For 10 point defects in crystals that contain hafnium I calculated the maximum atomic spin moment, distance to the site's neighbours and gap between filled and empty levels with PBEsol, using the unnamed plane-wave code, and collected the results below.

```
crystal    crystal structure                      defect  max. spin moment of an atom (μB)  mean distance to neighbours (Å)  gap between filled and empty levels (eV)
Zr2HfTiO8               C222                     16.7% V                               0.7                             1.96                                       0.3
HfTi3O8                   Cm                     6.25% N                               0.5                             1.92                                       0.4
HfSiO4              I4_1/amd  Fe-doped, cell of 48 atoms                               2.8                             1.75                                       0.0
HfTiO4                 I-4m2   V-doped, cell of 30 atoms                               0.7                             1.94                                       0.0
Hf3N4                  I-43d                    16.7% Mn                               2.4                             2.29                                       0.5
ThHf2O6                P-31m                     5.56% N                               0.6                             2.23                                       0.7
ZrHfSi2O8                 Cm                       25% V                               0.7                             1.94                                       0.4
Hf2TiO6                 C222                    12.5% Ag                               0.2                             1.92                                       0.0
ZrHfGe2O8                I-4  Al-doped, cell of 24 atoms                               0.1                             1.80                                       0.0
HfO2                P4_2/nmc                     6.25% W                               1.1                             2.02                                       1.1
```

There is a rough trend. A larger gap between filled and empty levels usually comes with a larger distance to the site's neighbours. Compare HfTi3O8 with 6.25% N and V-doped HfTiO4: HfTi3O8 with 6.25% N has a gap between filled and empty levels of 0.4 eV and V-doped HfTiO4 one of 0.0 eV, so HfTi3O8 with 6.25% N has the larger gap between filled and empty levels. Its distance to the site's neighbours is smaller, though: 1.92 Å for HfTi3O8 with 6.25% N, 1.94 Å for V-doped HfTiO4.